Crystals of space group P-3m1 compared by bulk modulus, Debye temperature and longitudinal speed of sound

Below are the bulk modulus, Debye temperature and longitudinal speed of sound of 16 crystals of space group P-3m1. They come from SevenNet-l3i5 calculations in SevenNet.

| crystal | bulk modulus (GPa) | elastic Debye temperature (K) | longitudinal speed of sound (km/s) |
|---|---|---|---|
| Ag3Bi2SbTe6 | 47 | 161.39 | 3.034 |
| TaAlN2 | 284 | 635.74 | 7.131 |
| ZrCrN2 | 180 | 517.71 | 6.541 |
| Ba3Nb2PbO9 | 97 | 317.98 | 4.835 |
| PdPtTe2 | 100 | 126.79 | 3.345 |
| Mn9AgIr2N3 | 229 | 352.59 | 5.654 |
| ScAlCu2O4 | 148 | 484.96 | 6.769 |
| Al3CuRh | 128 | 368.49 | 5.842 |
| AlIn2Cu3O6 | 143 | 380.52 | 5.809 |
| MgMn2Te3 | 39 | 181.18 | 3.207 |
| MnPd9Pt2 | 173 | 291.28 | 4.456 |
| HfTiVN3 | 270 | 521.11 | 6.749 |
| HfNbC2 | 258 | 536.83 | 6.733 |
| Al2PbC2 | 107 | 341.11 | 5.002 |
| CrMo3N4 | 347 | 405.86 | 7.128 |
| Ga3Te2S | 45 | 190.16 | 3.380 |

For bulk modulus, CrMo3N4 stands at the top with 347 GPa. MgMn2Te3 stands at the bottom with 39 GPa. In most cases, a higher bulk modulus goes with a higher longitudinal speed of sound.

Compare Mn9AgIr2N3 with ScAlCu2O4. The bulk modulus of Mn9AgIr2N3 is higher, at 229 GPa against 148 GPa. But its longitudinal speed of sound is lower, at 5.654 km/s against 6.769 km/s. MnPd9Pt2 and Al3CuRh form another counterexample. The bulk modulus of MnPd9Pt2 is higher (173 GPa against 128 GPa), while its longitudinal speed of sound is lower (4.456 km/s against 5.842 km/s). The 5 crystals that contain nitrogen have a mean bulk modulus of 262 GPa. The others have a mean of 117 GPa.